## Calculated shear modulus, mean nearest-neighbour distance and elastic constant C33 of crystals of four elements

For 9 crystals of four elements, the table lists shear modulus, mean nearest-neighbour distance and elastic constant C33 as calculated at the EAM level in LAMMPS. I did not calculate the mean atomic mass. It follows from the chemical formula.

```
crystal       structure  shear modulus (GPa)  mean atomic mass (u)  mean nearest-neighbour distance (Å)  C33 (GPa)
Fe5Co4Ni3Pt2       P4mm                64.17                    77                               2.4437     225.01
FeNi4Pd2Pt         P4mm                56.88                    87                               2.5086     198.53
CoNi2Cu2Pt         P3m1                57.45                    83                               2.5127     265.52
Fe7CoNi5Pt         P4mm                46.42                    67                               2.5130     146.48
Ti2TaCo8W           R3m                72.57                    78                               2.5268     298.45
Co2Ni2PdPt3        P4mm                60.82                   116                               2.6004     235.96
Co3Ni4Pd8Pt         R3m                57.39                    91                               2.6032     288.66
CoNi4Pd8Pt3         R3m                57.58                   108                               2.6217     294.18
AlFeCo3Pd3        P-4m2                50.09                    72                               2.6533     192.16
```

Ti2TaCo8W has the highest elastic constant C33 in the table, at 298.45 GPa, and Fe7CoNi5Pt the lowest, at 146.48 GPa. Crystals with a higher shear modulus mostly have a higher elastic constant C33 as well.

The tendency does not hold for Fe5Co4Ni3Pt2 and Co3Ni4Pd8Pt. Although Fe5Co4Ni3Pt2 has the higher shear modulus, 64.17 GPa compared with 57.39 GPa, its elastic constant C33 of 225.01 GPa is lower than the 288.66 GPa of Co3Ni4Pd8Pt. Although the shear modulus of FeNi4Pd2Pt (56.88 GPa) is close to that of Co3Ni4Pd8Pt (57.39 GPa), their values of elastic constant C33, 198.53 GPa and 288.66 GPa, are well separated. I find a mean elastic constant C33 of 190.54 GPa for the 4 crystals that contain iron and of 276.55 GPa for the remainder.